# Shear modulus, maximum zone-centre phonon frequency without LO shift and bulk modulus of crystals that contain oxygen: calculated values

The following table presents the shear modulus, maximum zone-centre phonon frequency without LO shift and bulk modulus of 10 crystals that contain oxygen, as calculated with MACE-MPA-0 using MACE 0.3.16. The mean atomic mass given in the table is not a result of the calculations. It follows directly from the chemical formula.

```
crystal         structure  shear modulus (GPa)  max. phonon at Γ, no LO shift (cm⁻¹)  mean atomic mass (u)  bulk modulus (GPa)
LuTaO4                 Pc                 63.3                                   803                 69.99                 149
MgZn2HgO4              Cm                 29.6                                   497                 52.46                  98
BaNaTiBiO6          F-43m                 74.2                                   708                 51.32                 127
Ba2YNi4O8            Cmmm                 54.6                                   545                 48.42                 106
Sr2ZrRuO6          P4/mmm                 74.1                                   713                 46.35                 156
MgZn5O6                C2                 42.4                                   518                 37.27                 127
Sc3InO6                R3                 76.4                                   607                 34.57                 164
Sc4HfSi2GeO14          Cm                 46.9                                   995                 32.32                 125
Li3ScMo2As2O14        P-1                 35.6                                   900                 28.70                  67
Al6C3O2              R-3m                 55.3                                   739                 20.90                 161
```

As a rule, though with some deviations, the crystals whose bulk modulus is higher are also those whose shear modulus is higher. A counterexample is provided by Al6C3O2 and BaNaTiBiO6. With a bulk modulus of 161 GPa, Al6C3O2 exceeds the 127 GPa of BaNaTiBiO6 in this respect, yet its shear modulus is lower: 55.3 GPa, as opposed to 74.2 GPa for BaNaTiBiO6.